### Computed minimum direct gap, effective hole mass and effective electron mass for crystals of space group Fm-3m

This table contains minimum direct gap, effective hole mass and effective electron mass of 6 crystals of space group Fm-3m, computed at the LDA (VWN) level with FLEUR. The calculations were performed on structures relaxed in advance with r2SCAN.

```
crystal,minimum direct gap (eV),hole mass (mₑ),electron mass (mₑ)
Rb2AgBiCl6,2.6,0.41,0.356
Li3Sb,2.3,0.28,0.372
Rb2AgSbCl6,2.2,0.38,0.340
K2NaRhF6,1.8,5.86,1.778
KScTi2O6,1.1,1.12,0.539
Tl3SbBr6,0.8,0.08,0.157
```

Of the listed crystals, Rb2AgBiCl6 has the largest minimum direct gap, at 2.6 eV, and Tl3SbBr6 the smallest, at 0.8 eV. The effective electron mass and the minimum direct gap do not appear to be related in any clear way here.

The synthesis of all of these crystals is not shown to be possible by such calculations. Some exist only on paper.